Density of states near the Fermi level, change in volume per atom and distance to the site's neighbours across point defects in crystals that contain indium

This table holds density of states near the Fermi level, change in volume per atom and distance to the site's neighbours for 18 point defects in crystals that contain indium, all calculated in VASP 6.6.1 at the PBEsol level.

```
crystal      crystal structure                                              defect  DOS within 0.4 eV of the Fermi level (states/eV per atom)  change in volume (%)  mean distance to neighbours (Å)
Li2InNi                  F-43m                                              25% Co                                                       0.52                 −0.01                           2.6471
In5Ni6Cu                  Pmm2                                              20% Pb                                                       0.50                  1.33                           2.5887
InTe                 rock salt                           S-doped, cell of 32 atoms                                                       0.43                 −1.49                           2.9122
AlInSbAs                   R3m                                            14.3% Si                                                       0.43                 −0.43                           2.6751
In2Pt             antifluorite                                              25% Mg                                                       0.40                 −1.63                           2.7456
In2NiAu                   C2/m                                            16.7% Pt                                                       0.40                  1.45                           2.7704
Mg2In                    P-62m                                            8.33% Au                                                       0.39                 −2.59                           3.0963
GaInTe2                   R-3m                          Hg-doped, cell of 28 atoms                                                       0.39                  0.70                           3.0269
Ti3InN4                  Pm-3m                           S-doped, cell of 32 atoms                                                       0.37                  3.60                           2.4341
GaInSe2                 P4/mmm                          As-doped, cell of 32 atoms                                                       0.36                 −0.86                           2.7500
In2Ag3Sn                P4/mmm                          Hg-doped, cell of 24 atoms                                                       0.34                 −0.32                           3.0330
InAg3Au                    R3m  14.3% Hg, +1.5% biaxial strain in the (0001) plane                                                       0.31                  0.13                           2.9643
SrInCdSb2                 P3m1                                            16.7% Sn                                                       0.27                 −0.54                           2.9007
KNa3Al2In2               P-4m2                          Sn-doped, cell of 32 atoms                                                       0.24                  0.25                           3.2316
Al3InC3                  P-6m2                           N-doped, cell of 28 atoms                                                       0.23                 −1.01                           2.0283
InBP2                     P3m1                          Zn-doped, cell of 36 atoms                                                       0.15                 −2.23                           2.2967
InBSbN                    P3m1                          Be-doped, cell of 36 atoms                                                       0.14                  0.61                           1.6270
Ga2In3Sb4As                R3m                                            11.1% Pb                                                       0.14                  1.17                           2.8941
```

Compare S-doped InTe and SrInCdSb2 with 16.7% Sn: distance to the site's neighbours nearly equal at 2.9122 Å and 2.9007 Å, density of states near the Fermi level well apart at 0.43 states/eV per atom and 0.27 states/eV per atom. Within these crystals, distance to the site's neighbours says little about density of states near the Fermi level. The 3 crystals that contain nickel have a mean density of states near the Fermi level of 0.47 states/eV per atom. The others average 0.31 states/eV per atom.